Each row of the table is one of 11 crystals of space group P-4m2. The columns hold transverse speed of sound, elastic constant C13 and estimated Vickers hardness, and these were computed in MACE with MACE-MPA-0.

```json
[
  {"crystal": "AlBP2", "transverse speed of sound (km/s)": 3.990, "C13 (GPa)": 64.9, "estimated Vickers hardness (GPa)": 6},
  {"crystal": "In2SbAs", "transverse speed of sound (km/s)": 1.850, "C13 (GPa)": 38.1, "estimated Vickers hardness (GPa)": 3},
  {"crystal": "Al2Ga2Sb3P", "transverse speed of sound (km/s)": 2.518, "C13 (GPa)": 47.8, "estimated Vickers hardness (GPa)": 4},
  {"crystal": "Ga2SbP", "transverse speed of sound (km/s)": 2.574, "C13 (GPa)": 48.2, "estimated Vickers hardness (GPa)": 5},
  {"crystal": "GaAlAs2", "transverse speed of sound (km/s)": 2.803, "C13 (GPa)": 59.6, "estimated Vickers hardness (GPa)": 5},
  {"crystal": "GaInN2", "transverse speed of sound (km/s)": 3.015, "C13 (GPa)": 98.8, "estimated Vickers hardness (GPa)": 9},
  {"crystal": "InBP2", "transverse speed of sound (km/s)": 2.291, "C13 (GPa)": 75.7, "estimated Vickers hardness (GPa)": 3},
  {"crystal": "InAlSb2", "transverse speed of sound (km/s)": 2.037, "C13 (GPa)": 37.8, "estimated Vickers hardness (GPa)": 3},
  {"crystal": "Si3Sn", "transverse speed of sound (km/s)": 3.010, "C13 (GPa)": 59.3, "estimated Vickers hardness (GPa)": 5},
  {"crystal": "GaBP2", "transverse speed of sound (km/s)": 3.638, "C13 (GPa)": 78.8, "estimated Vickers hardness (GPa)": 8},
  {"crystal": "In4SbAsP2", "transverse speed of sound (km/s)": 2.060, "C13 (GPa)": 45.6, "estimated Vickers hardness (GPa)": 3}
]
```

Compare the columns for transverse speed of sound and estimated Vickers hardness. Where the transverse speed of sound is higher, the estimated Vickers hardness is mostly higher too. The tendency does not hold everywhere. Take AlBP2 and GaInN2. The transverse speed of sound of AlBP2 is 3.990 km/s and that of GaInN2 is 3.015 km/s, so AlBP2 has the higher transverse speed of sound. Even so, the estimated Vickers hardness of AlBP2 is lower than that of GaInN2, 6 GPa compared with 9 GPa. Of the crystals in the table, 5 contain antimony. These have a mean transverse speed of sound of 2.208 km/s. The other crystals have a mean of 3.124 km/s. GaInN2 and Si3Sn have nearly the same transverse speed of sound, 3.015 km/s and 3.010 km/s. Their values of estimated Vickers hardness, however, differ clearly: 9 GPa against 5 GPa. Consider the series AlBP2 3.990 km/s, GaBP2 3.638 km/s, InBP2 2.291 km/s. Only one element changes, moving down a group, and the transverse speed of sound decreases every time.